Calculated electron affinity, band gap and ionisation energy of films that contain sulfur

The table below lists the electron affinity, band gap and ionisation energy of 16 films that contain sulfur. All values were calculated with SCAN in VASP. The crystal structures had been relaxed beforehand with PBE.

| crystal | crystal structure | film | electron affinity (eV) | band gap (eV) | ionisation energy (eV) |
|---|---|---|---|---|---|
| Cs2TeC2SN2(100) | – | 8 Å, Te at the surface | 1.272 | 4.1 | 5.4 |
| CsGaS2(001) | C2/c | 13.8 Å | 2.470 | 3.0 | 5.5 |
| Mg2SeS(11-20) | P3m1 | 10.3 Å | 3.028 | 3.5 | 6.5 |
| MgZnSeS(11-20) | P3m1 | 8.1 Å | 3.338 | 3.1 | 6.4 |
| Cd5Te4S(11-20) | R3m | 4.6 Å | 3.514 | 2.2 | 5.7 |
| MgCdSeS(11-20) | P3m1 | 8.4 Å | 3.818 | 2.5 | 6.3 |
| ZnS(10-10) | P6_3mc | 16.7 Å | 3.852 | 2.2 | 6.1 |
| BeCd2Se2S(010) | Imm2 | 12.3 Å | 3.966 | 1.7 | 5.7 |
| GeSnTeS(11-20) | R3m | 8.3 Å | 3.983 | 1.0 | 5.0 |
| AlCuS2(110) | I-42d | 9.4 Å | 3.987 | 1.7 | 5.7 |
| MgMnS2(010) | Cm | 7.3 Å | 4.019 | 1.5 | 5.5 |
| Ge4SnTe4S(11-20) | R3m | 8.4 Å | 4.098 | 0.8 | 4.9 |
| Sn2SeS(100) | Pmn2_1 | 8.2 Å | 4.122 | 1.1 | 5.3 |
| Si5S2O8(001) | – | 9 Å, S at the surface | 4.123 | 3.3 | 7.4 |
| Li2ScBiS4(010) | C2/m | 5.7 Å | 4.381 | 0.9 | 5.2 |
| In2SeS(100) | Pmn2_1 | 4.1 Å | 4.499 | 1.3 | 5.8 |

In most cases, a larger band gap was accompanied by a smaller electron affinity. This did not hold for Si5S2O8(001) and BeCd2Se2S(010). The band gap of Si5S2O8(001), 3.3 eV, exceeded that of BeCd2Se2S(010), 1.7 eV, but the electron affinity of Si5S2O8(001) was larger, at 4.123 eV against 3.966 eV. The band gap ranged from 0.8 eV for Ge4SnTe4S(11-20) to 4.1 eV for Cs2TeC2SN2(100). For the rest of the table the mean band gap was 2.4 eV, whereas for the 3 crystals that contain tin it was 1.0 eV.